Computed volume per atom and formation energy across crystals that contain tantalum

The table lists volume per atom and formation energy for 13 crystals that contain tantalum, calculated with RPBE in VASP. Mean atomic masses come from the chemical formulas, not from the calculations. Volumes from RPBE tend to run slightly above measured values. Densities therefore come out slightly low.

| crystal | structure | volume per atom (Å³) | mean atomic mass (u) | formation energy (eV/atom) |
|---|---|---|---|---|
| TaAgIr2 | Heusler | 16.241 | 168.31 | -0.156 |
| TaCo2Ag | Heusler | 14.041 | 101.67 | 0.131 |
| Ta3VC2 | P3m1 | 13.474 | 102.97 | -0.584 |
| TaNbN2 | P-6 | 11.866 | 75.47 | -0.956 |
| Ta3Nb2VN6 | P3 | 11.505 | 71.97 | -0.956 |
| TaNbN2 | Pmm2 | 11.188 | 75.47 | -0.944 |
| Ta3NbV2N6 | P3 | 11.114 | 68.47 | -0.936 |
| TaNbN2 | Pmma | 10.997 | 75.47 | -0.872 |
| TaVN2 | P-6 | 10.813 | 64.98 | -0.938 |
| TaWN2 | Pmm2 | 10.740 | 98.20 | -0.455 |
| TaMoN2 | Pmm2 | 10.715 | 76.23 | -0.571 |
| TaVC2 | P-6m2 | 10.297 | 63.98 | -0.407 |
| TaVN2 | Pmm2 | 10.045 | 64.98 | -0.934 |

The largest volume per atom belongs to TaAgIr2 (16.241 Å³), the smallest to TaVN2 (Pmm2) (10.045 Å³). Across the table, volumes per atom and mean atomic masses mostly rise together. Compare Ta3Nb2VN6 with TaWN2: the volume per atom of Ta3Nb2VN6 is larger at 11.505 Å³ (against 10.740 Å³), but its mean atomic mass of 71.97 u is lower than the 98.20 u of TaWN2. Of the crystals listed, 9 contain nitrogen. Their mean volume per atom is 10.998 Å³, that of the others 13.513 Å³.